For 10 films that contain calcium, the ionisation energy, mean nearest-neighbour distance and electron affinity were calculated in VASP 6.6.1 at the PBEsol level and are listed in the table.

```json
[
  {"crystal": "CaF2(111)", "crystal structure": "fluorite", "film": "6.2 Å", "ionisation energy (eV)": 8.06, "mean nearest-neighbour distance (Å)": 2.33, "electron affinity (eV)": 1.359},
  {"crystal": "CaHgF4(100)", "crystal structure": "Cmmm", "film": "10.9 Å", "ionisation energy (eV)": 7.79, "mean nearest-neighbour distance (Å)": 2.24, "electron affinity (eV)": 6.085},
  {"crystal": "CaMoO4(001)", "crystal structure": "I4_1/a", "film": "8.5 Å", "ionisation energy (eV)": 7.43, "mean nearest-neighbour distance (Å)": 1.87, "electron affinity (eV)": 4.097},
  {"crystal": "BaCaF4(11-20)", "crystal structure": "R-3m", "film": "10.3 Å", "ionisation energy (eV)": 6.33, "mean nearest-neighbour distance (Å)": 2.37, "electron affinity (eV)": 0.800},
  {"crystal": "CaZn2P2(11-20)", "crystal structure": "P-3m1", "film": "4.0 Å", "ionisation energy (eV)": 4.61, "mean nearest-neighbour distance (Å)": 2.43, "electron affinity (eV)": 2.952},
  {"crystal": "CaZn2SbAs(11-20)", "crystal structure": "P3m1", "film": "6.4 Å", "ionisation energy (eV)": 4.14, "mean nearest-neighbour distance (Å)": 2.61, "electron affinity (eV)": 3.549},
  {"crystal": "Ca2SbBr(11-20)", "crystal structure": "P-6m2", "film": "7.9 Å", "ionisation energy (eV)": 3.87, "mean nearest-neighbour distance (Å)": 2.98, "electron affinity (eV)": 2.746},
  {"crystal": "CaCuP(11-20)", "crystal structure": "P6_3/mmc", "film": "4.0 Å", "ionisation energy (eV)": 3.84, "mean nearest-neighbour distance (Å)": 2.40, "electron affinity (eV)": 2.895},
  {"crystal": "CaMg2Bi2(0001)", "crystal structure": "P-3m1", "film": "22.8 Å", "ionisation energy (eV)": 3.76, "mean nearest-neighbour distance (Å)": 2.96, "electron affinity (eV)": 3.170},
  {"crystal": "CaPb2Sb2(0001)", "crystal structure": "–", "film": "8 Å, Pb at the surface", "ionisation energy (eV)": 3.24, "mean nearest-neighbour distance (Å)": 3.10, "electron affinity (eV)": 3.197}
]
```

Across the table the mean nearest-neighbour distance ranges from 1.87 Å for CaMoO4(001) to 3.10 Å for CaPb2Sb2(0001). Sorting by ionisation energy roughly reverses the order by mean nearest-neighbour distance: a higher ionisation energy mostly goes with a smaller mean nearest-neighbour distance. Compare CaF2(111) and CaMoO4(001): the ionisation energy of CaF2(111) is higher (8.06 eV against 7.43 eV), while its mean nearest-neighbour distance of 2.33 Å is larger than the 1.87 Å of CaMoO4(001). CaZn2SbAs(11-20) and CaCuP(11-20) form a further exception. CaZn2SbAs(11-20)'s ionisation energy is higher, at 4.14 eV against 3.84 eV, and still its mean nearest-neighbour distance is larger: 2.61 Å against 2.40 Å for CaCuP(11-20).